Calculations with HSEsol in the unnamed plane-wave code provide the densities of states near the Fermi level of the 7 crystals that contain zirconium gathered in the table below. Before these calculations were made, the structures had been relaxed with a different method, r2SCAN. The mean atomic mass in the table is not a result of the calculations but follows directly from the chemical formula.

\begin{tabular}{lrrr}
\hline
crystal & structure & DOS within 0.2 eV of the Fermi level (states/eV per atom) & mean atomic mass (u) \\
\hline
ZrHf3N4 & I4/mmm & 0.26 & 85.34 \\
ZrHfRuN3 & P3m1 & 0.28 & 68.80 \\
ZrTi3N4 & I4/mmm & 0.33 & 36.36 \\
ZrTaAlC & P-6m2 & 0.30 & 77.79 \\
ZrHfTiN3 & P3m1 & 0.29 & 59.93 \\
ZrV3N4 & I4/mmm & 0.61 & 37.51 \\
ZrNb3N4 & I4/mmm & 0.39 & 53.25 \\
\hline
\end{tabular}

The densities of states near the Fermi level range from 0.26 states/eV per atom for ZrHf3N4 up to 0.61 states/eV per atom for ZrV3N4. The density of states near the Fermi level and the mean atomic mass tend to run in opposite directions: where the density of states near the Fermi level is higher, the mean atomic mass is mostly lower. A departure from this tendency is seen for ZrTaAlC and ZrHfRuN3. Of the two, ZrTaAlC has the higher density of states near the Fermi level, 0.30 states/eV per atom compared with 0.28 states/eV per atom, whereas its mean atomic mass, 77.79 u, is higher than the 68.80 u of ZrHfRuN3. A mean density of states near the Fermi level of 0.28 states/eV per atom is found for the 3 crystals that contain hafnium, and of 0.41 states/eV per atom for the rest.